For a first look at crystals of four elements, the table shows the maximum zone-centre phonon frequency without LO shift and volume per atom of 14 of them, as calculated with SevenNet-0 in SevenNet 0.13.0. The mean atomic mass is worked out from the formula, not from the calculations.

```
crystal     structure  max. phonon at Γ, no LO shift (cm⁻¹)  volume per atom (Å³)  mean atomic mass (u)
ZrSiGe2O6        Pmm2                               1001.39                 12.60                    36
ZrSi2GeO8          Pm                                862.68                  9.66                    29
Li2TaSbO6         R-3                                816.13                 10.83                    41
LaYTa2O8           C2                                775.65                 13.37                    60
Ba2ZnMoO6       Fm-3m                                756.80                 13.94                    53
NaLaZr2O6          Cm                                743.85                 14.61                    44
NaLaZr2O6        Amm2                                743.45                 14.61                    44
LaLuTi2O6       I-42m                                607.70                 11.87                    51
VPb2SbO6         Pmm2                                581.88                 13.48                    68
YScInN3          I4mm                                522.04                 13.25                    48
ScGaCuC2        P-4m2                                516.00                 13.37                    40
Cu2HgSnO4       I-42m                                490.63                 14.28                    64
HfNbCo2Si2     Pmc2_1                                378.92                 13.98                    74
TaNbAsP            Cm                                328.03                 17.01                    95
```

The highest maximum zone-centre phonon frequency without LO shift belongs to ZrSiGe2O6 (1001.39 cm⁻¹), and the lowest to TaNbAsP (328.03 cm⁻¹). There is a tendency here: a higher maximum zone-centre phonon frequency without LO shift usually goes along with a lower mean atomic mass.

The trend is not followed by LaYTa2O8 and ScGaCuC2. The maximum zone-centre phonon frequency without LO shift of LaYTa2O8 is higher (775.65 cm⁻¹, against 516.00 cm⁻¹ for ScGaCuC2), while the mean atomic mass of LaYTa2O8, at 60 u, is higher than the 40 u of ScGaCuC2. We can split the table into two groups: 10 crystals that contain oxygen, with a mean maximum zone-centre phonon frequency without LO shift of 738.02 cm⁻¹, and the rest, with a mean of 436.25 cm⁻¹.